# Longitudinal speed of sound and density of crystals of three elements

Calculated values of longitudinal speed of sound and density are given for 10 crystals of three elements. All calculations were carried out in UPET at the PET-OMat-S level.

\begin{tabular}{lrrr}
\hline
crystal & structure & longitudinal speed of sound (km/s) & density (g/cm³) \\
\hline
Hg2TeS & R-3m & 2.8 & 9.18 \\
Hf8Al3Ge & P422 & 4.2 & 10.89 \\
GaIr2Ge & P2\_1/c & 4.3 & 14.10 \\
Ta2NbGe3 & P-3m1 & 4.4 & 10.17 \\
Ti2GaRh & Pmmm & 5.1 & 7.28 \\
Fe2CoPd & Pmma & 5.1 & 9.04 \\
Ti3Rh2Mo & P4/mmm & 5.5 & 8.09 \\
MnFe14Co & Cmmm & 5.6 & 8.16 \\
Ni4PtSi10 & Immm & 5.9 & 5.64 \\
Sc4InN5 & I4/m & 8.3 & 5.12 \\
\hline
\end{tabular}

Among the listed crystals, the density of GaIr2Ge is highest and that of Sc4InN5 is lowest, with 14.10 g/cm³ and 5.12 g/cm³ respectively. A tendency is seen for the longitudinal speed of sound to be lower where the density is higher.

An exception to this tendency is GaIr2Ge: its density is higher than that of Hg2TeS (14.10 g/cm³ against 9.18 g/cm³), yet its longitudinal speed of sound is higher (4.3 km/s against 2.8 km/s). A mean density of 11.72 g/cm³ is obtained for the 3 crystals that contain germanium, compared with 7.50 g/cm³ for the others.